## Table of elastic constant C44 and shear modulus, crystals of space group P-6m2

Here are elastic constant C44 and shear modulus of 15 crystals of space group P-6m2. Every number comes from a PET-OMat-S calculation in UPET.

\begin{tabular}{lrr}
\hline
crystal & C44 (GPa) & shear modulus (GPa) \\
\hline
TaWB4 & 222.96 & 207.2 \\
Ta2WCN2 & 167.52 & 192.5 \\
HfTiAl3C4 & 153.78 & 140.3 \\
W4MoN5 & 87.92 & 133.8 \\
W3MoN4 & 89.03 & 132.6 \\
Ir9Mo & 85.76 & 131.6 \\
Mn3Pt2Re3 & 126.66 & 118.9 \\
Ti6SeS5 & 150.51 & 96.9 \\
Mn6PtIr & 120.29 & 96.8 \\
VBC & 35.80 & 93.2 \\
Ga3InC3 & 26.11 & 48.6 \\
Al6CuRu & 32.64 & 27.1 \\
Ti6GaSn & 46.01 & 27.1 \\
LiMg7 & 18.98 & 19.3 \\
KGeAsCl2 & 4.88 & 5.2 \\
\hline
\end{tabular}

There is a positive tendency between shear modulus and elastic constant C44. Where the shear modulus is higher, the elastic constant C44 is mostly higher too. The tendency breaks for W4MoN5 and Ti6SeS5. Although the shear modulus of W4MoN5 (133.8 GPa) is higher than that of Ti6SeS5 (96.9 GPa), the elastic constant C44 of W4MoN5 (87.92 GPa) is lower than that of Ti6SeS5 (150.51 GPa). Of all entries, TaWB4 has the highest shear modulus, at 207.2 GPa. KGeAsCl2 has the lowest, at 5.2 GPa.